Computed elastic constant C44, Poisson's ratio and transverse speed of sound across crystals of space group P4/mmm

For 14 crystals of space group P4/mmm, the elastic constant C44, Poisson's ratio and transverse speed of sound shown below come from calculations with PBEsol, run in the unnamed plane-wave code.

| crystal | C44 (GPa) | Poisson's ratio | transverse speed of sound (km/s) |
|---|---|---|---|
| Pd4SiGe | 42.34 | 0.371 | 2.27 |
| Nb2CoRu | 54.51 | 0.402 | 2.21 |
| BaNaZr2O6 | 60.40 | 0.301 | 3.71 |
| SrCaO2 | 63.42 | 0.231 | 3.94 |
| SrFeO2 | 69.56 | 0.219 | 3.72 |
| Ba2SnPbO6 | 71.62 | 0.242 | 3.20 |
| Ba2VInO6 | 78.05 | 0.256 | 3.51 |
| Ta4WMo5 | 84.62 | 0.320 | 2.72 |
| VMo7 | 101.44 | 0.304 | 3.50 |
| Mn4Co3Pd | 122.14 | 0.287 | 3.35 |
| Ba2TaAlO6 | 124.26 | 0.228 | 3.89 |
| AlNi2Cu | 142.43 | 0.292 | 3.43 |
| Y2Sc5AlN8 | 148.20 | 0.207 | 5.50 |
| RhW | 208.51 | 0.274 | 3.23 |

By and large, the higher the Poisson's ratio, the lower the transverse speed of sound. Not every pair fits. With a Poisson's ratio of 0.301, BaNaZr2O6 is ahead of Ba2SnPbO6 at 0.242, but its transverse speed of sound of 3.71 km/s is higher than the 3.20 km/s of Ba2SnPbO6. The comparison of VMo7 with RhW runs against the trend as well. Although VMo7 has the higher Poisson's ratio (0.304 versus 0.274), the transverse speed of sound of VMo7, at 3.50 km/s, is higher than the 3.23 km/s found for RhW. For Poisson's ratio, the 6 crystals that contain oxygen average 0.246, against 0.307 for the others.